Calculated maximum atomic spin moments of crystals of three elements

This table holds the maximum atomic spin moments for 12 crystals of three elements. None of it is measured: the numbers were computed with rSCAN, using VASP 6.6.1. Before these calculations, all structures had been relaxed with PBEsol. The mean atomic mass column is taken from the formula, not from any of the runs.

```
crystal            max. spin moment of an atom (μB)  mean atomic mass (u)
CoCuPt2 (R3m)                                   2.1                128.16
CoNiSn (P3m1)                                   1.3                 78.78
GdCo3Ni2 (Cmmm)                                 6.7                 75.24
RuWO5 (I4mm)                                    1.0                 52.13
ZrCo2Sn (Heusler)                               1.2                 81.95
TiNbO4 (I-4m2)                                  0.5                 34.13
GeFe2O4 (spinel)                                3.6                 35.47
MnFe2Ni3 (P4/mmm)                               3.4                 57.12
CeLuO3 (P3m1)                                   0.9                 72.62
FeCoNi2 (F-43m)                                 2.9                 58.04
MnFe3N (Pm-3m)                                  3.7                 47.30
HfVO4 (I-4m2)                                   1.1                 48.90
```

Of all the entries, GdCo3Ni2 has the largest maximum atomic spin moment, at 6.7 μB, and TiNbO4 has the smallest, at 0.5 μB. In this table, the mean atomic mass and the maximum atomic spin moment show no clear relation to each other. The mean maximum atomic spin moment is 3.6 μB among the 4 crystals that contain nickel and 1.8 μB among the rest.